Using SevenNet-0 as implemented in SevenNet, we obtain the density, formation energy and mean nearest-neighbour distance of 8 crystals that contain carbon, shown in the table. The calculations do not produce the mean atomic mass, which follows from the chemical formula.

```json
[
  {"crystal": "ZrHf6C7", "structure": "R-3m", "density (g/cm³)": 11.7, "formation energy (eV/atom)": -0.9816, "mean atomic mass (u)": 89, "mean nearest-neighbour distance (Å)": 2.328},
  {"crystal": "TaMoCN", "structure": "Pmm2", "density (g/cm³)": 11.5, "formation energy (eV/atom)": -0.3786, "mean atomic mass (u)": 76, "mean nearest-neighbour distance (Å)": 2.203},
  {"crystal": "HfTa2Nb2C5", "structure": "R3m", "density (g/cm³)": 11.3, "formation energy (eV/atom)": -0.6866, "mean atomic mass (u)": 79, "mean nearest-neighbour distance (Å)": 2.247},
  {"crystal": "TiMoC2", "structure": "R-3m", "density (g/cm³)": 6.8, "formation energy (eV/atom)": -0.5474, "mean atomic mass (u)": 42, "mean nearest-neighbour distance (Å)": 2.175},
  {"crystal": "Cr4C3N", "structure": "Pm-3m", "density (g/cm³)": 6.2, "formation energy (eV/atom)": -0.0974, "mean atomic mass (u)": 32, "mean nearest-neighbour distance (Å)": 2.048},
  {"crystal": "CaPbB4C4", "structure": "I422", "density (g/cm³)": 4.8, "formation energy (eV/atom)": -0.0568, "mean atomic mass (u)": 34, "mean nearest-neighbour distance (Å)": 1.792},
  {"crystal": "Si5Ge6C", "structure": "P3m1", "density (g/cm³)": 4.0, "formation energy (eV/atom)": 0.2064, "mean atomic mass (u)": 49, "mean nearest-neighbour distance (Å)": 2.316},
  {"crystal": "Si5Ge2C", "structure": "R3m", "density (g/cm³)": 3.4, "formation energy (eV/atom)": 0.2132, "mean atomic mass (u)": 37, "mean nearest-neighbour distance (Å)": 2.206}
]
```

With 0.2132 eV/atom, Si5Ge2C tops the table in formation energy, and ZrHf6C7 comes last with -0.9816 eV/atom. The data show a broad trend in which the density is lower where the formation energy is higher. The tendency does not hold for TaMoCN and HfTa2Nb2C5. With a formation energy of -0.3786 eV/atom, TaMoCN exceeds HfTa2Nb2C5 (-0.6866 eV/atom) in this respect, but its density of 11.5 g/cm³ is higher than that of HfTa2Nb2C5, which is 11.3 g/cm³.